Results of a calculation of shear modulus and bulk modulus for crystals of space group Pm-3m

For this numerical experiment the shear modulus and bulk modulus of 8 crystals of space group Pm-3m were calculated with r2SCAN, using the unnamed plane-wave code, and the results are collected in the following table. Unlike the other columns, the mean atomic mass was not calculated but derived from the formula of each crystal.

| crystal | shear modulus (GPa) | bulk modulus (GPa) | mean atomic mass (u) |
|---|---|---|---|
| GdB6 | 105 | 178.8 | 32 |
| Sc3NbN4 | 185 | 244.9 | 35 |
| Ti3NbC4 | 202 | 277.9 | 36 |
| ScIn3N4 | 115 | 191.7 | 56 |
| CsRb3F4 | 13 | 28.6 | 58 |
| Cd4SO3 | 48 | 121.5 | 66 |
| Y3CuN | 36 | 87.5 | 69 |
| Li3TlTe3 | 11 | 28.5 | 87 |

The shear modulus of Ti3NbC4, 202 GPa, is the highest in the set, whereas that of Li3TlTe3, 11 GPa, is the lowest. Without a single exception, the crystals appear in the same sequence whether they are ordered by bulk modulus or by shear modulus.